Below are the maximum atomic spin moment and gap between filled and empty levels of 6 point defects in crystals that contain lithium. All values were calculated with LDA, using VASP 6.6.1. Before these calculations, the structures were relaxed with PBE.

```
crystal   crystal structure                                                                   defect  max. spin moment of an atom (μB)  gap between filled and empty levels (eV)
LiBr                 I4/mmm  H interstitial, +2% biaxial strain in the (001) plane, cell of 33 atoms                             0.272                                     1.128
LiNbO3                  R-3                                               Pb-doped, cell of 40 atoms                             0.312                                     0.042
NaLi2PS4                I-4                                               As-doped, cell of 32 atoms                             0.322                                     0.213
Li2PdO2                Immm                                                                  4.17% N                             0.326                                     0.412
LiCl               wurtzite                                               Te-doped, cell of 48 atoms                             0.410                                     0.000
Li3BrCl2               P3m1                                               Se-doped, cell of 48 atoms                             0.459                                     0.000
```

Crystals with a larger maximum atomic spin moment mostly have a smaller gap between filled and empty levels. An exception: Li2PdO2 with 4.17% N, with a larger maximum atomic spin moment than Pb-doped LiNbO3 (0.326 μB against 0.312 μB), has a gap between filled and empty levels of 0.412 eV, which is larger than the 0.042 eV of Pb-doped LiNbO3.